For each of 11 films that contain iron, the table gives the work function and maximum atomic spin moment, computed with optB88-vdW using the SIESTA 5.4.2 code. Each structure had first been relaxed with PBEsol, a separate method from that used for the calculations themselves.

```
crystal          crystal structure                    film  work function (eV)  max. spin moment of an atom (μB)
LaYFe2Si2(100)                   –   8 Å, Y at the surface                 3.1                              1.42
ZrFe2Si2(100)               I4/mmm                   7.6 Å                 4.5                              1.54
FeCo4Ru(001)                     –  8 Å, Ru at the surface                 5.0                              2.29
Mn2Fe3(010)                   Fmmm                   7.8 Å                 4.7                              2.50
FeNi2(001)                    P2/m                  12.1 Å                 4.9                              2.85
Fe2NiPt(110)                  Pmmm                   6.3 Å                 4.9                              2.93
FeNi(11-20)                WC type                   7.4 Å                 4.0                              2.99
Fe2CoPd(001)                  Cmcm                   4.0 Å                 4.6                              3.01
FeNiPt2(110)                  Pmmm                   4.3 Å                 5.2                              3.21
Mn3FeTe4(10-10)              P-3m1                   3.5 Å                 4.6                              3.81
MnFeNiPd(110)                 P4mm                   5.7 Å                 4.5                              4.14
```

FeNiPt2(110) has the largest work function in the table, 5.2 eV, and LaYFe2Si2(100) the smallest work function, 3.1 eV. There is no obvious pattern linking the maximum atomic spin moment to the work function in this set.